# Calculated minimum direct gap and ionisation energy for films that contain lead

The table lists the minimum direct gap and ionisation energy of 14 films that contain lead, all calculated with PBE in GPAW 26.7.0.

```
crystal	crystal structure	film	minimum direct gap (eV)	ionisation energy (eV)
SnPbTeS(11-20)	R3m	6.6 Å	0.7	4.451
SiGe2Pb(010)	Cm	4.2 Å	0.7	4.596
PbS(10-10)	P6_3mc	10.7 Å	0.8	4.964
Pb3TeSeS(010)	Imm2	9.5 Å	0.9	4.571
SnPbSe2(100)	P4/nmm	6.5 Å	1.0	4.511
Pb3TeSe2(100)	Immm	12.8 Å	1.0	4.559
Pb5Se4S(010)	Immm	12.4 Å	1.0	4.508
ZrTiPb2O6(010)	Amm2	4.0 Å	1.6	4.941
Cs2PbCl6(110)	Fm-3m	7.6 Å	1.7	7.285
PbSe(110)	rock salt	4.4 Å	1.7	4.805
CdPbTeSe(11-20)	R3m	8.7 Å	1.8	5.114
CdPbTeS(11-20)	R3m	6.4 Å	2.0	5.062
MgPbTeSe(11-20)	R3m	4.3 Å	2.2	5.195
PbSbAsO6(11-20)	P312	10.4 Å	2.5	7.194
```

No crystal in the table exceeds the ionisation energy of Cs2PbCl6(110), and none falls below that of SnPbTeS(11-20). As the ionisation energy grows, the minimum direct gap tends to grow with it, though not in every case. An exception appears between SiGe2Pb(010) (ionisation energy 4.596 eV, minimum direct gap 0.7 eV) and Pb5Se4S(010) (ionisation energy 4.508 eV, minimum direct gap 1.0 eV). The ionisation energy is higher for SiGe2Pb(010), but its minimum direct gap is smaller. PbS(10-10) and SnPbSe2(100) do not follow the tendency either. PbS(10-10) reaches the higher ionisation energy of the two (4.964 eV against 4.511 eV), yet its minimum direct gap (0.8 eV) is smaller than that of SnPbSe2(100) (1.0 eV). The ionisation energy barely separates PbS(10-10) (4.964 eV) from CdPbTeS(11-20) (5.062 eV), while the minimum direct gap does: 0.8 eV against 2.0 eV.